**Computed lattice parameter a and density: crystals of the CsCl type**

The table lists lattice parameter a and density for 14 crystals of the CsCl type, calculated with optB88-vdW in CP2K 2026.2. The atomic mass column is taken from the chemical formula alone.

| crystal | a (Å) | density (g/cm³) | mean atomic mass (u) |
|---|---|---|---|
| AlRu | 3.00 | 7.841 | 64.0 |
| ZnPt | 3.09 | 14.653 | 130.2 |
| TiZn | 3.15 | 6.038 | 56.6 |
| InNi | 3.16 | 9.102 | 86.8 |
| TaRu | 3.17 | 14.728 | 141.0 |
| TiPd | 3.17 | 8.029 | 77.1 |
| MgPd | 3.20 | 6.654 | 65.4 |
| CaPd | 3.51 | 5.608 | 73.2 |
| YAu | 3.59 | 10.268 | 142.9 |
| YMg | 3.81 | 3.409 | 56.6 |
| NaPb | 3.87 | 6.606 | 115.1 |
| CsCl | 4.14 | 3.942 | 84.2 |
| CsBr | 4.32 | 4.380 | 106.4 |
| CsI | 4.59 | 4.471 | 129.9 |

The lattice parameter a and the density tend to move in opposite directions: a larger lattice parameter a mostly comes with a lower density. Compare YAu and TiZn: the lattice parameter a is larger for YAu (3.59 Å, against 3.15 Å), but the density is higher (10.268 g/cm³, against 6.038 g/cm³). TaRu and MgPd have nearly the same lattice parameter a, 3.17 Å and 3.20 Å, but their density differs clearly: 14.728 g/cm³ against 6.654 g/cm³. Replacing one element by the next in its group raises the lattice parameter a at each step: CsCl 4.14 Å, CsBr 4.32 Å, CsI 4.59 Å.